The table below lists the mean nearest-neighbour distance, formation energy and density of 13 crystals that contain nitrogen, calculated with PBEsol in SIESTA. Keep in mind that the mean atomic mass is given by the formula. It is not an output of the calculations.

| crystal | mean atomic mass (u) | mean nearest-neighbour distance (Å) | formation energy (eV/atom) | density (g/cm³) |
|---|---|---|---|---|
| MgIn2SnN4 (Pm) | 53.6 | 2.099 | −0.3303 | 5.890 |
| HfSi2GeSn2N8 (Pm) | 46.9 | 1.859 | −0.6423 | 5.721 |
| Nb8Al2C3N3 (P-3m1) | 54.7 | 2.255 | −0.9170 | 7.208 |
| Ta3W3N4 (P4mm) | 115.0 | 2.174 | −0.9642 | 16.561 |
| ScInN2 (I4_1/amd) | 46.9 | 2.232 | −1.1127 | 6.471 |
| TiCrN2 (P6_3/mmc) | 32.0 | 2.062 | −1.3462 | 5.924 |
| Zr2N (rutile) | 65.5 | 2.250 | −1.5373 | 6.877 |
| YScAl2N4 (P4mm) | 30.5 | 2.010 | −1.6811 | 4.620 |
| TiNbN2 (C2/m) | 42.2 | 2.137 | −1.7985 | 7.003 |
| Hf3CN2 (Immm) | 95.9 | 2.262 | −1.8493 | 13.579 |
| YSc4GaN6 (P4mm) | 35.2 | 2.162 | −1.8920 | 5.026 |
| HfTiN2 (Pmmn) | 63.6 | 2.168 | −2.1715 | 10.102 |
| La4B2NO4 (Cm) | 59.6 | 1.941 | −2.3593 | 6.949 |

Of all crystals in the table, MgIn2SnN4 has the highest formation energy (−0.3303 eV/atom), and La4B2NO4 has the lowest formation energy (−2.3593 eV/atom). If you sort the crystals by density, the formation energy column shows no clear pattern. The density is practically the same for Zr2N (6.877 g/cm³) and for La4B2NO4 (6.949 g/cm³). Even so, the formation energy of Zr2N is −1.5373 eV/atom and that of La4B2NO4 is −2.3593 eV/atom.

These calculations cannot decide whether each crystal can be made in practice, and a few of them exist only on paper.